This table lists the lattice parameter a, lattice parameter b, formation energy and net spin moment per atom of 7 crystals of space group Fdd2 that contain arsenic. All values were calculated with PBE+U in VASP.

```
crystal       a (Å)  b (Å)  formation energy (eV/atom)  net moment per atom (μB)
CaV2As2O10   11.920  16.88                      -2.288                       0.1
SrV2As2O10   12.143  16.96                      -2.296                       0.1
V2MnAs2O10   11.606  16.99                      -2.026                       0.5
V2CdAs2O10   11.723  17.09                      -1.967                       0.1
SrEu2As4     14.803  17.92                      -0.969                       2.0
Sr2GdSb2As2  15.605  18.11                      -0.859                       0.0
Eu3Sb2As2    15.128  18.62                      -0.873                       3.0
```

Compare the lattice parameter a with the formation energy. On the whole, a larger lattice parameter a comes with a higher formation energy. Compare SrV2As2O10 with V2MnAs2O10. The lattice parameter a is 12.143 Å for SrV2As2O10 and 11.606 Å for V2MnAs2O10. By the tendency, you would expect the opposite of what we find: the formation energy of SrV2As2O10 is lower, -2.296 eV/atom against -2.026 eV/atom.